GPAW 26.7.0 was used with PBEsol to calculate the surface energy and work function of the 10 films that contain arsenic tabulated below.

| crystal | crystal structure | film | surface energy (J/m²) | work function (eV) |
|---|---|---|---|---|
| BaNi2As2(101) | I4/mmm | 3.8 Å | 0.776 | 4.36 |
| Al2SbAs(11-20) | R3m | 6.3 Å | 0.703 | 5.11 |
| ZnPtAs2(11-20) | R3m | 6.0 Å | 0.480 | 4.90 |
| Ba3LaAs2(100) | Immm | 9.3 Å | 0.410 | 2.16 |
| CoNiSbAs(11-20) | P3m1 | 7.4 Å | 1.205 | 4.78 |
| CsFe2SiAs(100) | I4mm | 5.5 Å | 0.879 | 2.72 |
| SnAs(001) | rock salt | 8.6 Å | 0.487 | 4.26 |
| TaAs2(110) | C2/m | 9.3 Å | 1.594 | 5.08 |
| NiAs2(001) | C2/c | 13.1 Å | 1.239 | 4.83 |
| LiAuAsCl(010) | Pmmn | 14.3 Å | 0.459 | 4.87 |

At 5.11 eV, the work function of Al2SbAs(11-20) is the largest in the table, whereas that of Ba3LaAs2(100), at 2.16 eV, is the smallest. There is no discernible trend connecting work function with surface energy in this set. Although their work function is almost identical, 5.11 eV for Al2SbAs(11-20) and 5.08 eV for TaAs2(110), the two differ markedly in surface energy: 0.703 J/m² against 1.594 J/m².